Computed minimum direct gaps of crystals that contain oxygen

This page collects 9 crystals that contain oxygen together with their minimum direct gaps, which we calculated with PBE0@PBE using GPAW 26.7.0. The geometries were taken from an earlier relaxation with PBEsol. Unlike the other columns, the mean atomic mass comes straight from the formula rather than from the calculations.

```
crystal	structure	minimum direct gap (eV)	mean atomic mass (u)
La3YO6	P3m1	6.55	60.2
Ge2OF2	P4_2/nmc	4.62	39.9
MgSnO3	R3c	4.84	38.2
Mg2ZrSnO6	I4/m	4.52	35.5
MgZnSn2O6	R3	4.66	42.3
HfSiGeO6	P1	7.19	41.7
BaHfAl2O6	I-42m	5.81	46.6
ZrHfO4	P2_1/c	6.44	55.6
Sr2MgTeO6	C2/m	5.15	42.3
```

The minimum direct gap ranges from 4.52 eV for Mg2ZrSnO6 up to 7.19 eV for HfSiGeO6. The minimum direct gap and the mean atomic mass broadly move together here, with a larger minimum direct gap typically paired with a higher mean atomic mass.

HfSiGeO6 and BaHfAl2O6 break the pattern: HfSiGeO6 has the larger minimum direct gap of the two (7.19 eV versus 5.81 eV), and still its mean atomic mass (41.7 u) is lower than that of BaHfAl2O6 (46.6 u). If we separate out the 3 crystals that contain hafnium, their mean minimum direct gap is 6.48 eV, against 5.06 eV for the remainder of the table.